The table below lists the minimum direct gaps of 13 crystals of three elements, which I calculated with PBE in Quantum ESPRESSO 7.5. The structures were relaxed beforehand with PBEsol, not with the method used here. Mean atomic mass is taken from the formula and is not an output of the runs.

| crystal | structure | minimum direct gap (eV) | mean atomic mass (u) |
|---|---|---|---|
| Hg3PbS4 | R3m | 0.3 | 117 |
| Ge2TeS | Cm | 0.4 | 76 |
| SiPbP2 | P3m1 | 0.9 | 74 |
| GaIn3P4 | Amm2 | 0.6 | 67 |
| BiSbO4 | P2_1/c | 1.5 | 66 |
| SrHfO3 | P4mm | 4.1 | 63 |
| LaGaO3 | I4/mcm | 3.7 | 51 |
| AlIn3O6 | Cm | 1.3 | 47 |
| HfTi3O8 | I-42m | 2.6 | 38 |
| ZnSiO3 | R3c | 3.8 | 28 |
| Na7AgO4 | R-3m | 1.1 | 28 |
| Al2GaN3 | P3m1 | 3.0 | 28 |
| AlB3N4 | P3m1 | 5.0 | 14 |

- The minimum direct gap ranges from 0.3 eV for Hg3PbS4 to 5.0 eV for AlB3N4.
- On the whole, the mean atomic mass is lower where the minimum direct gap is larger.
- I note SrHfO3 against Na7AgO4 as an exception: the minimum direct gap is 4.1 eV vs. 1.1 eV, so the minimum direct gap of SrHfO3 is larger, while its mean atomic mass, 63 u, is higher than the 28 u I get for Na7AgO4.